### Shear modulus and electron mean free path at 300 K of crystals of space group Pnnm

I ran PBEsol calculations in the unnamed code for 6 crystals of space group Pnnm. The table gives their shear modulus and electron mean free path at 300 K.

| crystal | shear modulus (GPa) | electron mean free path at 300 K (nm) |
|---|---|---|
| PtGe2 | 58 | 7.6 |
| Pt2B | 62 | 10.8 |
| PtSi2 | 71 | 7.9 |
| W2C | 182 | 4.3 |
| NbMoN2 | 199 | 3.4 |
| VMoN2 | 233 | 3.5 |

VMoN2 has the highest shear modulus in the table, at 233 GPa. PtGe2 has the lowest, at 58 GPa. Crystals with a higher shear modulus mostly have a shorter electron mean free path at 300 K. It is a tendency, not a strict rule. Pt2B is one case that doesn't fit. Its shear modulus of 62 GPa is higher than the 58 GPa of PtGe2. Its electron mean free path at 300 K of 10.8 nm is longer than the 7.6 nm of PtGe2. For the 3 crystals that contain platinum, I get a mean shear modulus of 64 GPa. The remaining ones give 205 GPa.